The unnamed code was used with r2SCAN to calculate mean nearest-neighbour distances. The calculations cover 12 crystals of space group P2/m. The table below gives the results. Unlike the other values, the mean atomic mass requires no calculation. The formula determines it.

| crystal | mean atomic mass (u) | mean nearest-neighbour distance (Å) |
|---|---|---|
| W18O49 | 61.09 | 1.8854 |
| HfNbW2O8 | 63.92 | 1.9905 |
| NaScZn4N4 | 38.55 | 2.0684 |
| Si3Ge | 39.22 | 2.3642 |
| TaMoAs4 | 96.10 | 2.5759 |
| TiTaMo2 | 105.18 | 2.7104 |
| ReW6Mo | 173.15 | 2.7220 |
| W3Mo | 161.87 | 2.7363 |
| CaCuAuSn2 | 107.60 | 2.7492 |
| BaMgCd4Sb4 | 109.83 | 2.9550 |
| BaCaCd4Sb4 | 111.41 | 2.9773 |
| BaSrCd4Sb4 | 116.16 | 3.0013 |

The mean nearest-neighbour distance is largest for BaSrCd4Sb4 (3.0013 Å) and smallest for W18O49 (1.8854 Å). Crystals with a larger mean nearest-neighbour distance mostly have a higher mean atomic mass as well. BaMgCd4Sb4 and ReW6Mo are an example of an exception. Although the mean nearest-neighbour distance of BaMgCd4Sb4 is larger, at 2.9550 Å against 2.7220 Å, its mean atomic mass is lower, at 109.83 u against 173.15 u. Compare ReW6Mo with CaCuAuSn2. Their mean nearest-neighbour distance values, 2.7220 Å and 2.7492 Å, are nearly the same. Their mean atomic mass values, 173.15 u and 107.60 u, are clearly different. The series BaMgCd4Sb4 2.9550 Å, BaCaCd4Sb4 2.9773 Å, BaSrCd4Sb4 3.0013 Å replaces one element by the next one down its group. Each step raises the mean nearest-neighbour distance.